# Computed minimum direct gaps for a set of crystals of space group Cm

The table lists the minimum direct gaps of 12 crystals of space group Cm, calculated with AM05 in VASP. The geometries are those obtained from an earlier relaxation with PBEsol. No calculation is required for the mean atomic mass, which is fixed by the formula.

```
crystal        minimum direct gap (eV)  mean atomic mass (u)
NaLi2Sc3N3Cl3                      3.5                 26.68
ScAl3Ga2N6                         3.2                 29.12
TaNbAl2O8                          3.1                 37.98
Sc2AlBN4                           2.4                 22.97
Y3ScGa2N6                          1.8                 44.60
Zn4TeS3                            1.0                 60.66
AlIn2BN4                           0.8                 40.43
SiGe                               0.7                 50.36
Si7Ge                              0.6                 33.65
Ge5Te3S2                           0.4                 81.01
Ge2TeS                             0.4                 76.23
SiGe7                              0.2                 67.06
```

Crystals with a higher mean atomic mass tend to have a smaller minimum direct gap. Against this tendency, the minimum direct gap of Y3ScGa2N6 (1.8 eV) is larger than that of Si7Ge (0.6 eV), even though the mean atomic mass of Y3ScGa2N6 (44.60 u) is higher than that of Si7Ge (33.65 u). Of all entries, NaLi2Sc3N3Cl3 has the largest minimum direct gap, at 3.5 eV, and SiGe7 the smallest, at 0.2 eV.